Let's start with the table. It has 10 crystals that contain tantalum, and the minimum optical phonon frequency, volume per atom, maximum zone-centre phonon frequency without LO shift and density for each come from calculations with PET-OMAD-S in UPET.

| crystal | min. optical phonon at Γ (cm⁻¹) | volume per atom (Å³) | max. phonon at Γ, no LO shift (cm⁻¹) | density (g/cm³) |
|---|---|---|---|---|
| TaVC2 (P4/mmm) | 167 | 10.0 | 694 | 10.634 |
| TaWB2 (R-3m) | 114 | 11.4 | 689 | 14.104 |
| Ta2W3Si5Ge5 (Cm) | 78 | 14.5 | 363 | 10.799 |
| TaSi2 (I4/mmm) | 263 | 14.4 | 334 | 9.108 |
| Zr2Ta3Si2C3 (R3m) | 31 | 13.9 | 640 | 9.737 |
| TaRh (P4/mmm) | 140 | 15.4 | 193 | 15.332 |
| TaNb2C3 (Immm) | 101 | 11.0 | 641 | 10.129 |
| TaWC2 (P4/mmm) | -96 | 10.6 | 614 | 15.220 |
| Li2ScTaTe4 (P2/m) | 35 | 23.1 | 297 | 6.727 |
| Ta3C2 (R3m) | 76 | 12.6 | 687 | 14.958 |

A crystal with a larger volume per atom here usually has a lower maximum zone-centre phonon frequency without LO shift, though it isn't a strict rule. Against the trend, Ta3C2 has a larger volume per atom than TaWC2, 12.6 Å³ against 10.6 Å³, and a maximum zone-centre phonon frequency without LO shift that is higher, 687 cm⁻¹ against 614 cm⁻¹.

One thing to keep in mind when reading the table: the negative phonon frequencies are really imaginary frequencies, and they mean the structure is not stable as it stands.